Point defects in crystals that contain sulfur: defect formation energy, outward shift of the neighbours, maximum shift of a host atom and density of states near the Fermi level

For this table we took 8 point defects in crystals that contain sulfur and ran PBEsol calculations in VASP to get their defect formation energy, outward shift of the neighbours, maximum shift of a host atom and density of states near the Fermi level.

| crystal | crystal structure | defect | defect formation energy (eV) | mean outward shift of neighbours (Å) | max. shift of a host atom (Å) | DOS within 0.4 eV of the Fermi level (states/eV per atom) |
|---|---|---|---|---|---|---|
| CuAsS | Pnma | Cu-on-As antisite, cell of 24 atoms | 0.8 | -0.01 | 0.19 | 0.274 |
| Pt3Se4S2 | C2/m | Pt-on-S antisite, cell of 27 atoms | 0.6 | -0.02 | 0.26 | 0.226 |
| Na4MnSN2 | P4/mmm | Na vacancy (10-fold site), cell of 31 atoms | 0.3 | -1.21 | 1.21 | 0.426 |
| Co3S4 | Fd-3m | Co vacancy (4-fold site), cell of 27 atoms | 1.6 | 0.02 | 0.05 | 0.602 |
| InAgTeS | R3m | In vacancy, cell of 27 atoms | 1.2 | 0.05 | 0.32 | 0.417 |
| ReMoTe2S2 | Imm2 | S vacancy (next to 2 Mo and 1 Re), cell of 23 atoms | 3.9 | -0.04 | 0.06 | 0.420 |
| KCu4S3 | P4/mmm | K vacancy, cell of 31 atoms | 2.4 | 0.00 | 0.04 | 0.557 |
| CsCu4S3 | P4/mmm | Cs vacancy, cell of 31 atoms | 2.3 | 0.00 | 0.03 | 0.550 |

There was a rough trend the other way round: a higher defect formation energy tended to come with a smaller maximum shift of a host atom. The S vacancy in ReMoTe2S2 and the Cs vacancy in CsCu4S3 were among the cases that broke the trend. With 3.9 eV, the S vacancy in ReMoTe2S2 had a defect formation energy that was higher than the 2.3 eV of the Cs vacancy in CsCu4S3, and still its maximum shift of a host atom of 0.06 Å was larger than the 0.03 Å of the Cs vacancy in CsCu4S3. Looking down the defect formation energy column, the S vacancy in ReMoTe2S2 came out on top with 3.9 eV, while the Na vacancy in Na4MnSN2 was at the other end with 0.3 eV. For the defects, we used neutral charge states and energies relative to the pure elements, with which atoms were exchanged.